## A comparison of density, maximum zone-centre phonon frequency without LO shift and volume per atom among crystals that contain bismuth

This screening covered 12 crystals that contain bismuth. Their density, maximum zone-centre phonon frequency without LO shift and volume per atom were computed with PET-OMat-S in UPET 0.3.1 and are collected in the table.

| crystal | density (g/cm³) | max. phonon at Γ, no LO shift (cm⁻¹) | volume per atom (Å³) |
|---|---|---|---|
| LaAl2BiO6 (I-42m) | 7.477 | 721.2 | 11.1 |
| KScTaBiO6 (P4mm) | 5.873 | 750.6 | 16.1 |
| CdBi2O6 (P-31m) | 7.735 | 533.6 | 14.9 |
| AlFe2BiO6 (R3) | 6.440 | 630.4 | 11.4 |
| CoRhBiAs (P3m1) | 10.419 | 239.9 | 17.8 |
| Ca2ZrMnBi4 (P-4m2) | 7.705 | 179.4 | 28.6 |
| CoBi (NiAs type) | 11.720 | 197.4 | 19.0 |
| TiAl2BiO6 (R3) | 6.362 | 678.4 | 10.6 |
| LaNi2SiBi (I4mm) | 8.400 | 332.8 | 19.5 |
| Ba2Pd4Bi3P (P4mm) | 8.580 | 256.7 | 26.3 |
| LiBiS2 (Amm2) | 5.089 | 362.8 | 22.8 |
| Ca3Ag3BiP2 (P-6) | 5.858 | 220.6 | 22.5 |

The volume per atom ranges from 10.6 Å³ for TiAl2BiO6 to 28.6 Å³ for Ca2ZrMnBi4. In this set, a larger volume per atom generally comes with a lower maximum zone-centre phonon frequency without LO shift, although the relation is not strict. Ba2Pd4Bi3P goes against the trend when set beside CoBi. Its volume per atom is larger, 26.3 Å³ against 19.0 Å³, while its maximum zone-centre phonon frequency without LO shift is higher, 256.7 cm⁻¹ against 197.4 cm⁻¹. Among the crystals that contain aluminium, 3 in number, the mean volume per atom is 11.0 Å³, against 20.8 Å³ among the others.